**Crystals that contain tin: band gaps**

Using B3LYP as implemented in VASP, the band gaps were calculated for 16 crystals that contain tin. The results are shown below. The crystal structures used here had been relaxed beforehand with r2SCAN. Unlike the other columns, the mean atomic mass comes straight from the formula and not from the calculations.

| crystal | mean atomic mass (u) | band gap (eV) |
|---|---|---|
| Cu2ZnSnSe4 (I-4) | 78 | 1.05 |
| SnPb4Se2S3 (I4/mmm) | 120 | 1.05 |
| GeSn2N4 (P2_1/m) | 52 | 2.25 |
| TiSnBr6 (Fm-3m) | 81 | 2.49 |
| SnPbO3 (cubic perovskite) | 75 | 3.32 |
| Sr2TiSnO6 (P4/mmm) | 44 | 3.63 |
| SrSnO3 (Imma) | 51 | 3.72 |
| Ca2TiSnO6 (P4/mmm) | 34 | 3.72 |
| SnO2 (P6_222) | 50 | 3.88 |
| TiSnF6 (Fm-3m) | 35 | 4.08 |
| Ba2TiSnO6 (P4/mmm) | 54 | 4.39 |
| GaSnBO4 (Pnma) | 38 | 4.49 |
| Sr2TiSnO6 (Fm-3m) | 44 | 5.01 |
| SnSiO4 (P2_1) | 35 | 5.20 |
| Si3SnO8 (Pmmm) | 28 | 5.47 |
| Ti2GeSnO8 (P3) | 35 | 5.62 |

The series Ca2TiSnO6 3.72 eV, Sr2TiSnO6 (P4/mmm) 3.63 eV, Ba2TiSnO6 4.39 eV shows that the band gap need not vary steadily down a group. Crystals with a higher mean atomic mass mostly have a smaller band gap. Not every pair follows this. Although Sr2TiSnO6 (Fm-3m) has a higher mean atomic mass than Ca2TiSnO6 (44 u against 34 u), its band gap is larger (5.01 eV against 3.72 eV). The 11 crystals that contain oxygen have a mean band gap of 4.40 eV. The others have a mean of 2.18 eV.